The table lists 8 crystals that contain barium with their band gap, density and effective electron mass. We calculate all values with PBE in VASP.

```json
[
  {"crystal": "Ba3Na2SrLi2H12", "structure": "P-4m2", "band gap (eV)": 1.85, "density (g/cm³)": 3.5, "electron mass (mₑ)": 0.40},
  {"crystal": "Ba3HfTi2O9", "structure": "Amm2", "band gap (eV)": 2.26, "density (g/cm³)": 6.7, "electron mass (mₑ)": 0.87},
  {"crystal": "BaLaScO4", "structure": "I4mm", "band gap (eV)": 3.04, "density (g/cm³)": 5.8, "electron mass (mₑ)": 0.66},
  {"crystal": "Ba2CaZr2HfO9", "structure": "Amm2", "band gap (eV)": 3.35, "density (g/cm³)": 6.1, "electron mass (mₑ)": 0.61},
  {"crystal": "BaAlSiH", "structure": "P3m1", "band gap (eV)": 0.72, "density (g/cm³)": 3.8, "electron mass (mₑ)": 0.29},
  {"crystal": "Ba2SrCaTi4O12", "structure": "I4/mmm", "band gap (eV)": 1.75, "density (g/cm³)": 5.2, "electron mass (mₑ)": 0.58},
  {"crystal": "Ba4PbO5", "structure": "I4/mmm", "band gap (eV)": 1.24, "density (g/cm³)": 6.5, "electron mass (mₑ)": 0.29},
  {"crystal": "Ba2SrHf2TiO9", "structure": "Cmmm", "band gap (eV)": 2.50, "density (g/cm³)": 7.2, "electron mass (mₑ)": 0.82}
]
```

Group the crystals. Those that contain hafnium (3 of them) average 0.77 mₑ in effective electron mass. The remaining ones average 0.44 mₑ. The effective electron mass and the band gap tend to rise together. A larger effective electron mass usually goes with a larger band gap. An exception is Ba3HfTi2O9 against Ba2CaZr2HfO9: Ba3HfTi2O9 has the larger effective electron mass of the two (0.87 mₑ against 0.61 mₑ), yet its band gap of 2.26 eV is smaller than that of Ba2CaZr2HfO9 (3.35 eV). Measured volumes are usually slightly smaller than those from PBE. So the densities from PBE are slightly too low.